## Crystals of space group P-6m2 that contain selenium, calculated minimum direct gaps

The table below lists the minimum direct gaps of 7 crystals of space group P-6m2 that contain selenium, calculated with LDA in SIESTA. Before these calculations, the structures had been relaxed with PBE+D3(BJ). Keep in mind that the mean atomic mass comes from the formula alone, not from the calculations.

```
crystal,minimum direct gap (eV),mean atomic mass (u)
Al2SeS,2.267,41.2
WMoSe4,1.360,99.3
MgHgSe2,0.282,95.7
In2SeS,0.361,85.2
W3MoSe8,1.306,106.6
WMoSe2S2,1.284,83.6
WTeSe,0.664,130.1
```

We see no clear connection between the minimum direct gap and the mean atomic mass among these crystals. The largest minimum direct gap belongs to Al2SeS, at 2.267 eV. The smallest belongs to MgHgSe2, at 0.282 eV.